The degree of spin polarisation near the Fermi level, density of states near the Fermi level, density and net spin moment per atom shown here were calculated for 11 crystals that contain ruthenium with VASP 6.6.1 at the r2SCAN level.

| crystal | degree of spin polarisation (%) | DOS within 0.2 eV of the Fermi level (states/eV per atom) | density (g/cm³) | net moment per atom (μB) |
|---|---|---|---|---|
| Sr2HfRuO6 (I4/m) | 100.00 | 0.29 | 7.111 | 0.200 |
| AlRuBi2O6 (R-3m) | 99.99 | 0.29 | 8.864 | 0.100 |
| Ba2ZrRuO6 (P4/mmm) | 82.71 | 0.21 | 6.706 | 0.216 |
| GdRu2Si2 (I4/mmm) | 9.56 | 0.46 | 8.225 | 1.442 |
| Ti2FeRuO6 (Cm) | 62.45 | 0.13 | 4.099 | 0.403 |
| FeRuBi2O6 (R-3m) | 100.00 | 0.29 | 8.640 | 0.600 |
| CoRu (NiAs type) | 6.74 | 1.17 | 10.666 | 1.116 |
| Ba2NbRuO6 (Fm-3m) | 99.90 | 0.32 | 6.965 | 0.100 |
| MnRu (CsCl type) | 61.07 | 0.51 | 9.627 | 1.573 |
| La2InRuO6 (I4/m) | 100.00 | 0.44 | 7.401 | 0.100 |
| Sr2NbRuO6 (P4/mmm) | 79.63 | 0.18 | 6.064 | 0.120 |

- The highest density belongs to CoRu with 10.666 g/cm³, the lowest density to Ti2FeRuO6 with 4.099 g/cm³.
- Crystals with higher densities of states near the Fermi level mostly have higher densities as well.
- La2InRuO6 and AlRuBi2O6 go against this. La2InRuO6 has the higher density of states near the Fermi level (0.44 states/eV per atom against 0.29 states/eV per atom), yet its density, 7.401 g/cm³, is lower than that of AlRuBi2O6, 8.864 g/cm³.